Set: 7 crystals that contain oxygen. Quantities: band gaps. Source: PBE calculations in CP2K. The crystal structures were relaxed beforehand with r2SCAN. The mean atomic mass was not computed in these runs. It is set by the composition.

| crystal | band gap (eV) | mean atomic mass (u) |
|---|---|---|
| LaAl2SbO6 (I-42m) | 1.7 | 41.1 |
| Ba2TiSnO6 (Amm2) | 2.1 | 53.7 |
| WO3 (Cmcm) | 1.4 | 58.0 |
| La2ZrPbO6 (P4/mmm) | 0.0 | 67.2 |
| SrCaNb2O6 (P4/mmm) | 0.0 | 41.0 |
| Hf3NbO8 (P2/m) | 0.0 | 63.0 |
| BaZr2PbO6 (P4/mmm) | 3.4 | 62.3 |

The band gap and the mean atomic mass show no clear relation in this table.